## Calculated values of volume per atom and density for crystals of space group P6_3/mmc

Calculations with LDA in VASP were carried out for 11 crystals of space group P6_3/mmc. The resulting volume per atom and density are summarized in the table. The column of mean atomic masses is given by the formula of each crystal rather than by the calculations.

```
crystal  mean atomic mass (u)  volume per atom (Å³)  density (g/cm³)
MnO2                       29                 11.04            4.358
LaF3                       49                 12.92            6.295
Ti3C2                      34                 11.78            4.726
GaN                        42                 10.91            6.372
Al                         27                 15.86            2.825
ZrAl2                      48                 16.94            4.744
HfB                        95                 16.38            9.595
Zr                         91                 21.76            6.961
InSe                       97                 28.10            5.726
YScO3                      36                 12.97            4.657
SrO                        52                 19.32            4.453
```

Crystals with a larger volume per atom tend to have a higher mean atomic mass as well. The tendency does not hold for Al and GaN. With a volume per atom of 15.86 Å³, Al exceeds GaN (10.91 Å³), but its mean atomic mass, 27 u, is lower than that of GaN, 42 u.